On the minimum direct gap, electron affinity and ionisation energy of films with (100) faces

For 6 films with (100) faces, minimum direct gap, electron affinity and ionisation energy were calculated with LDA in SIESTA and are tabulated below. The geometries come from an earlier HSE06 relaxation.

```
crystal         crystal structure    film  minimum direct gap (eV)  electron affinity (eV)  ionisation energy (eV)
CdSn4Se5(100)                I4/m   9.3 Å                      0.8                     4.1                    4.58
AlCu2BS4(100)                 I-4  10.1 Å                      1.0                     4.8                    5.64
SrCu2SiS4(100)              I-42m   6.1 Å                      1.6                     3.4                    4.98
K2S3(100)                  Cmc2_1   3.6 Å                      1.8                     2.9                    4.61
SrO2(100)                    Cmcm  12.9 Å                      2.7                     1.3                    3.92
ScHfTaO6(100)              P4_2nm   9.6 Å                      3.5                     4.4                    7.87
```

Crystals whose electron affinity is larger tend to have a higher ionisation energy as well. An exception: CdSn4Se5(100) has the larger electron affinity (4.1 eV against 3.4 eV for SrCu2SiS4(100)) but a lower ionisation energy (4.58 eV against 4.98 eV). Values of ionisation energy run from 3.92 eV (SrO2(100)) up to 7.87 eV (ScHfTaO6(100)).